# Calculated outward shift of the neighbours, density of states near the Fermi level and defect formation energy of aluminium vacancies

Consider 8 aluminium vacancies. For each of them, outward shift of the neighbours, density of states near the Fermi level and defect formation energy were calculated with PBE, using Quantum ESPRESSO 7.5, and the results are collected in the table.

| crystal | crystal structure | defect | mean outward shift of neighbours (Å) | DOS within 0.4 eV of the Fermi level (states/eV per atom) | defect formation energy (eV) |
|---|---|---|---|---|---|
| Nb6AlSb | Pm-3 | Al vacancy, cell of 31 atoms | 0.031 | 1.14 | 4.294 |
| TiAl | WC type | Al vacancy, cell of 35 atoms | 0.014 | 1.13 | 1.887 |
| TiAlNi2 | Heusler | Al vacancy, cell of 31 atoms | -0.004 | 0.81 | 3.226 |
| Ti2AlN | P6_3/mmc | Al vacancy, cell of 31 atoms | -0.008 | 0.56 | 3.108 |
| Al3Co | P4/mmm | Al vacancy (13-fold site), cell of 31 atoms | -0.028 | 0.52 | 1.619 |
| NbAlRu2 | Heusler | Al vacancy, cell of 31 atoms | -0.002 | 0.37 | 4.502 |
| BaAlCdSi2 | P3m1 | Al vacancy, cell of 29 atoms | -0.785 | 0.36 | 0.329 |
| AlCuPt2 | Pmmm | Al vacancy, +1% biaxial strain in the (100) plane, cell of 31 atoms | -0.010 | 0.33 | 3.032 |

Of all entries, the Al vacancy in NbAlRu2 shows the highest defect formation energy (4.502 eV), while the Al vacancy in BaAlCdSi2 shows the lowest (0.329 eV). Outward shift of the neighbours and defect formation energy tend to move together here, a larger outward shift of the neighbours mostly coming with a higher defect formation energy. Compare the Al vacancy in TiAl with the Al vacancy in TiAlNi2. With 0.014 Å against -0.004 Å, the Al vacancy in TiAl has the larger outward shift of the neighbours, and still its defect formation energy is lower: 1.887 eV against 3.226 eV. For these neutral defects, the energies correspond to exchanging atoms with the pure elements.